Elastic constant C13, Young's modulus, elastic constant C33 and elastic constant C12 of crystals of space group R3m

We collect here the elastic constant C13, Young's modulus, elastic constant C33 and elastic constant C12 of 9 crystals of space group R3m. Each value was computed with SevenNet-l3i5+D3(BJ) using SevenNet.

```
crystal    C13 (GPa)  Young's modulus (GPa)  C33 (GPa)  C12 (GPa)
KYI2F2         18.35                   31.3      51.10      22.95
BiSbTeSe2      24.49                   41.0      33.79      27.85
BiSbTe2Se      26.87                   41.8      38.48      25.60
LiCd5O3F5      51.87                   53.0      92.76      62.62
Ti2Si3C5       98.99                  132.8     281.53     111.81
Al2CS          42.89                  136.9     183.31     102.59
AlAsO3         40.67                  143.7     185.36     115.24
TiSi4C5        77.92                  151.4     368.97     115.13
ZnGeN2         87.35                  190.5     319.16     133.41
```

In most cases, a higher elastic constant C12 goes with a higher Young's modulus. One exception concerns BiSbTeSe2 and BiSbTe2Se. Of the two, BiSbTeSe2 has the higher elastic constant C12, at 27.85 GPa compared with 25.60 GPa. Its Young's modulus of 41.0 GPa is nevertheless lower than the 41.8 GPa found for BiSbTe2Se. Averaged over the 3 crystals that contain carbon, the Young's modulus is 140.4 GPa. For the rest of the table the mean is 83.5 GPa.